## Crystals of space group Amm2: calculated band gaps

I ran PBEsol0 calculations in PySCF 2.15.1 for 8 crystals of space group Amm2, and the table below gives the band gaps that came out of them. The geometries come from an earlier relaxation with PBE, not from these calculations. The mean atomic mass is listed only for reference, since it follows from the formula rather than from the calculations.

```json
[
  {"crystal": "Al3InP4", "band gap (eV)": 2.8, "mean atomic mass (u)": 39.96},
  {"crystal": "GeSnO3", "band gap (eV)": 2.5, "mean atomic mass (u)": 47.87},
  {"crystal": "Ga4As3P", "band gap (eV)": 1.7, "mean atomic mass (u)": 66.83},
  {"crystal": "Al4As3P", "band gap (eV)": 2.7, "mean atomic mass (u)": 45.46},
  {"crystal": "Al3InAs4", "band gap (eV)": 2.4, "mean atomic mass (u)": 61.93},
  {"crystal": "HfGeO3", "band gap (eV)": 4.3, "mean atomic mass (u)": 59.82},
  {"crystal": "Al3InSb4", "band gap (eV)": 1.9, "mean atomic mass (u)": 85.35},
  {"crystal": "GeSiO3", "band gap (eV)": 4.6, "mean atomic mass (u)": 29.74}
]
```

The mean atomic mass tends to move opposite to the band gap, in the sense that crystals whose band gap is larger mostly have a lower mean atomic mass. An example that does not follow the pattern is HfGeO3, whose band gap of 4.3 eV exceeds the 2.7 eV of Al4As3P, while the mean atomic mass of HfGeO3 (59.82 u) is higher than that of Al4As3P (45.46 u).

If you separate out the 3 crystals that contain germanium, their mean band gap is 3.8 eV, against 2.3 eV for the remaining ones. The band gap ranges from 1.7 eV for Ga4As3P up to 4.6 eV for GeSiO3.